**Crystals of space group Pnnm that contain carbon: lattice parameter b, density and lattice parameter a**

The table lists the lattice parameter b, density and lattice parameter a of 9 crystals of space group Pnnm that contain carbon, calculated with PBEsol in the unnamed code. The mean atomic mass listed in the table is obtained from the formula and does not depend on the calculations.

| crystal | b (Å) | density (g/cm³) | mean atomic mass (u) | a (Å) |
|---|---|---|---|---|
| CN | 5.2833 | 3.5 | 13 | 3.928 |
| Mg2C3 | 6.3938 | 2.3 | 17 | 5.268 |
| Ti2CN | 5.1410 | 5.2 | 30 | 5.066 |
| Zr2CN | 5.5586 | 7.1 | 52 | 5.502 |
| Nb2C | 5.4705 | 8.0 | 66 | 4.905 |
| Mo2C | 5.2038 | 9.3 | 68 | 4.679 |
| Hf2CN | 5.4870 | 13.4 | 96 | 5.452 |
| Ta2C | 5.4676 | 15.3 | 125 | 4.887 |
| W2C | 5.2369 | 17.1 | 127 | 4.680 |

A larger lattice parameter b is, for most entries, accompanied by a larger lattice parameter a. Compared with Ti2CN, CN combines a larger lattice parameter b (5.2833 Å versus 5.1410 Å) with a smaller lattice parameter a (3.928 Å versus 5.066 Å), contrary to the tendency stated above. Along the series Ti2CN 5.1410 Å, Zr2CN 5.5586 Å, Hf2CN 5.4870 Å, which descends one group of the periodic table, the lattice parameter b shows no steady trend.